## Work function and density of states near the Fermi level of films that contain aluminium

Each of the 12 films that contain aluminium in the table was calculated with r2SCAN+rVV10 in VASP, and the table gives the resulting work function and density of states near the Fermi level. All crystals were first relaxed with PBE, and the calculations were then performed on the relaxed structures.

```
crystal,crystal structure,film,work function (eV),DOS within 0.2 eV of the Fermi level (states/eV per atom)
TiAl3Ni2(10-10),P-3m1,4.8 Å,4.52,0.835
Al4RuMo(100),Cmmm,6.8 Å,4.47,0.707
HfAl3(100),I4/mmm,4.0 Å,4.06,0.490
Ti2Al3Ir(010),–,"12 Å, Ir at the surface",4.26,0.697
ZrAl3(100),–,"8 Å, Al at the surface",4.31,0.620
AlMo3(010),Immm,8.8 Å,4.88,0.805
Zr2Al3Ir3(100),–,"8 Å, Ir at the surface",4.21,0.647
Al2Cu(001),C2/m,13.5 Å,4.19,0.298
AlPt(001),P2_13,4.9 Å,4.81,0.365
Al5Mo(10-10),P6_322,12.8 Å,4.15,0.321
TiAl4(100),C2/m,3.6 Å,4.54,0.867
Al3Ni(111),Cu3Au type,11.1 Å,4.17,0.353
```

The highest density of states near the Fermi level in the table belongs to TiAl4(100) (0.867 states/eV per atom), the lowest to Al2Cu(001) (0.298 states/eV per atom). As a rule, though not without exceptions, the work function is larger for crystals whose density of states near the Fermi level is higher.

The comparison of Ti2Al3Ir(010) with AlPt(001) runs against the tendency: the density of states near the Fermi level of Ti2Al3Ir(010) is higher (0.697 states/eV per atom against 0.365 states/eV per atom), whereas its work function is smaller (4.26 eV against 4.81 eV). Here, too, the tendency does not hold. For HfAl3(100), the density of states near the Fermi level is higher than for Al2Cu(001) (0.490 states/eV per atom and 0.298 states/eV per atom), whereas the work function is smaller (4.06 eV and 4.19 eV).